# Crystals that contain copper, density of states near the Fermi level, maximum atomic spin moment and Fermi velocity

I ran r2SCAN calculations in VASP 6.6.1 on 6 crystals that contain copper to get their density of states near the Fermi level, maximum atomic spin moment and Fermi velocity. The table gives the results. The crystal structures were relaxed beforehand with PBEsol, not with the method used here. Mean atomic masses follow from the formulas and are given here only for comparison.

| crystal | mean atomic mass (u) | DOS within 0.2 eV of the Fermi level (states/eV per atom) | max. spin moment of an atom (μB) | mean Fermi velocity (×10⁵ m/s) |
|---|---|---|---|---|
| GdCu (CsCl type) | 110.4 | 0.779 | 6.860 | 4.923 |
| ErCuSn (half-Heusler) | 116.5 | 2.360 | 2.846 | 0.394 |
| CoCu2Pt (Pmmm) | 95.3 | 0.631 | 2.064 | 3.801 |
| CoCuAg2 (Pmm2) | 84.6 | 0.361 | 2.018 | 6.127 |
| CoCu2 (fluorite) | 62.0 | 0.383 | 1.943 | 7.258 |
| CoCuAgSn (F-43m) | 87.3 | 0.289 | 1.645 | 7.935 |

Crystals with a higher Fermi velocity mostly have a lower density of states near the Fermi level, though not without exceptions. Compare GdCu with CoCu2Pt: the first has the higher Fermi velocity (4.923 ×10⁵ m/s against 3.801 ×10⁵ m/s) and still the higher density of states near the Fermi level (0.779 states/eV per atom against 0.631 states/eV per atom). In this set the density of states near the Fermi level is lowest for CoCuAgSn (0.289 states/eV per atom) and highest for ErCuSn (2.360 states/eV per atom).